Table of lattice parameter a, formation energy, minimum direct gap and density for crystals of the CdI2 type

Below are 7 crystals of the CdI2 type with their lattice parameter a, formation energy, minimum direct gap and density. The values come from PBE+D3(BJ) calculations in the unnamed plane-wave code.

\begin{tabular}{lrrrr}
\hline
crystal & a (Å) & formation energy (eV/atom) & minimum direct gap (eV) & density (g/cm³) \\
\hline
ZrO2 & 3.2630 & -3.21 & 4.43 & 4.8 \\
HfS2 & 3.6057 & -1.69 & 1.79 & 6.2 \\
ZrS2 & 3.6347 & -1.68 & 1.41 & 3.9 \\
HfSe2 & 3.7174 & -1.33 & 1.38 & 7.7 \\
CdCl2 & 3.8546 & -1.21 & 3.66 & 4.0 \\
SnS2 & 3.6694 & -0.55 & 1.70 & 4.5 \\
SnSe2 & 3.8400 & -0.37 & 0.82 & 6.0 \\
\hline
\end{tabular}

The extremes of lattice parameter a are CdCl2 with 3.8546 Å and ZrO2 with 3.2630 Å. The formation energy and the lattice parameter a tend to rise together. SnS2 and HfSe2 go against this: SnS2 has the higher formation energy (−0.55 eV/atom against −1.33 eV/atom), yet its lattice parameter a is smaller (3.6694 Å against 3.7174 Å).